# Crystals that contain gallium, calculated elastic constant C44, elastic constant C12 and elastic constant C13

Listed are 8 crystals that contain gallium with their elastic constant C44, elastic constant C12 and elastic constant C13, as calculated with PBE in VASP. Unlike the other columns, the mean atomic mass comes from the formula alone.

| crystal | C44 (GPa) | C12 (GPa) | C13 (GPa) | mean atomic mass (u) |
|---|---|---|---|---|
| LiGaS2 (R3m) | 7 | 70.9 | 18.7 | 35 |
| AlGaSbAs (P3m1) | 27 | 35.2 | 23.1 | 73 |
| AlGa5As5P (P3m1) | 34 | 40.5 | 25.6 | 65 |
| AlGa3P4 (P-4m2) | 63 | 26.1 | 54.8 | 45 |
| YGa2N3 (P-3m1) | 74 | 123.2 | 81.8 | 45 |
| AlGaIn2N4 (P3m1) | 58 | 96.1 | 84.4 | 48 |
| ScGaO3 (R32) | 69 | 146.8 | 116.0 | 33 |
| AlGaIn2O6 (P-6m2) | 97 | 136.8 | 122.8 | 42 |

Of the crystals listed, AlGaIn2O6 has the highest elastic constant C13 (122.8 GPa) and LiGaS2 the lowest elastic constant C13 (18.7 GPa). In most cases, the elastic constant C44 increases as the elastic constant C13 does. An exception: the elastic constant C13 of AlGaIn2N4 is higher than that of AlGa3P4 (84.4 GPa against 54.8 GPa), whereas its elastic constant C44 is lower (58 GPa against 63 GPa).